### Worked example: longitudinal speed of sound and bulk modulus of crystals of space group P4mm

We start from a table of 14 crystals of space group P4mm. For each one it gives the longitudinal speed of sound and bulk modulus, as calculated with MACE-MPA-0 in MACE.

```
crystal     longitudinal speed of sound (km/s)  bulk modulus (GPa)
NiCuPtMo9                                  5.5               250.4
TiIrRuW                                    4.5               217.1
FeNi4Pd2Pt                                 5.2               198.8
TiTaNbNi9                                  5.5               191.5
TaAlCoCu                                   5.3               180.7
Al2CuRu                                    6.2               152.2
BaSrHfSnO6                                 6.1               146.2
TiAlNiAg                                   5.3               122.9
Co2CuAg                                    4.5               122.7
SrZrPd4Si4                                 4.8               115.9
SrHfRu2Si2                                 4.5                88.4
BaZrAl4Au4                                 3.5                79.5
TiSnPb2O6                                  3.9                75.8
SrTiRu2Si2                                 4.4                69.5
```

If we order the crystals by bulk modulus, the longitudinal speed of sound mostly increases along the list as well. Not every pair follows this. Although TiIrRuW has a higher bulk modulus than BaSrHfSnO6 (217.1 GPa against 146.2 GPa), its longitudinal speed of sound is lower (4.5 km/s against 6.1 km/s).